Calculated change in volume per atom and distance to the site's neighbours for point defects in crystals that contain bismuth

For 18 point defects in crystals that contain bismuth, the change in volume per atom and distance to the site's neighbours were calculated with LDA using CP2K, and the results are collected below.

```
crystal	crystal structure	defect	change in volume (%)	mean distance to neighbours (Å)
Bi2S2O	P4/nmm	12.5% Sb	-0.953	2.22
Ge2Bi2Te5	P-3m1	P-doped, cell of 36 atoms	-2.161	2.82
GeBi2Te2Se2	R3m	I-doped, cell of 28 atoms	2.048	3.25
BiSb3Se6	R3m	4.17% P	-1.325	2.72
GeBi3SbTe7	P3m1	I-doped, cell of 36 atoms	0.762	3.22
BiSb3Te5Se	R3m	I-doped, cell of 30 atoms	0.933	3.19
Ga2InBi2Sb	P3m1	Pb-doped, cell of 24 atoms	2.810	2.93
Ca3BiN	Pm-3m	25% Sn	-0.080	3.37
BiSe	P-3m1	16.7% Sb	-1.266	2.90
In2BiF	P4/nmm	25% Se	-1.766	2.86
BiSbTe2Se	Pm	25% P	-7.158	2.71
GeBi2Te4	R3m	25% As	-8.273	2.96
AlIn3BiAs3	Amm2	Si-doped, cell of 32 atoms	-2.341	2.51
AlGaBiAs	R3m	Zn-doped, cell of 28 atoms	-0.685	2.55
GeBi2Sb2Te7	P3m1	25% Pb	-0.048	3.16
Bi2Sb4Te9	P-1	Se-doped, cell of 30 atoms	-0.986	2.85
BiSb3Te4Se2	R3m	16.7% Sn	-0.679	3.03
BiSeI	Pnma	Te-doped, cell of 24 atoms	-0.684	3.10
```

Looking at the distance to the site's neighbours, Bi2S2O with 12.5% Sb is at the low end of the table with 2.22 Å and Ca3BiN with 25% Sn at the high end with 3.37 Å. In general, where the distance to the site's neighbours is larger, the change in volume per atom is larger too, with some exceptions. GeBi2Te4 with 25% As and Bi2S2O with 12.5% Sb go against this: GeBi2Te4 with 25% As has a distance to the site's neighbours of 2.96 Å and Bi2S2O with 12.5% Sb one of 2.22 Å, but the change in volume per atom is −8.273 % for GeBi2Te4 with 25% As and −0.953 % for Bi2S2O with 12.5% Sb, so that of GeBi2Te4 with 25% As is smaller. Ca3BiN with 25% Sn and Pb-doped Ga2InBi2Sb are a further exception. Ca3BiN with 25% Sn has the larger distance to the site's neighbours (3.37 Å against 2.93 Å), yet its change in volume per atom is smaller (−0.080 % against 2.810 %). BiSb3Se6 with 4.17% P and BiSbTe2Se with 25% P have nearly the same distance to the site's neighbours (2.72 Å and 2.71 Å) but clearly different changes in volume per atom (−1.325 % and −7.158 %).